We look at 7 crystals of two elements. The table gives their minimum direct gap, maximum zone-centre phonon frequency without LO shift and minimum optical phonon frequency. The values were calculated in the unnamed code with PBE. Note the mean atomic mass column. It is taken from the formula, not from the calculations.

```
crystal         minimum direct gap (eV)  max. phonon at Γ, no LO shift (cm⁻¹)  mean atomic mass (u)  min. optical phonon at Γ (cm⁻¹)
MgSe (P6_3mc)                     2.544                                   324                    52                            19.68
Al2S3 (R-3)                       2.411                                   443                    30                           160.80
Ta2O5 (I4/mmm)                    1.710                                  1016                    63                          −175.89
Si3Ge2 (C2/m)                     0.797                                   485                    46                            86.01
SnC (P3m1)                        0.685                                   794                    65                            63.71
SnO2 (rutile)                     0.680                                   706                    50                           110.12
Ga2S3 (R-3)                       0.533                                   326                    47                            67.63
```

Sort the crystals by mean atomic mass. The minimum optical phonon frequency then mostly falls. So a higher mean atomic mass tends to mean a lower minimum optical phonon frequency. The trend fails for SnC and MgSe. Their mean atomic mass values are 65 u and 52 u. Their minimum optical phonon frequency values are 63.71 cm⁻¹ and 19.68 cm⁻¹. The minimum optical phonon frequency of SnC is higher, although its mean atomic mass is higher. Al2S3 has the highest minimum optical phonon frequency in the table, 160.80 cm⁻¹. The lowest minimum optical phonon frequency belongs to Ta2O5, with −175.89 cm⁻¹. A minus sign in the frequency column marks an imaginary frequency. The table contains at least one such entry. This tells us that the structure is not stable in this form.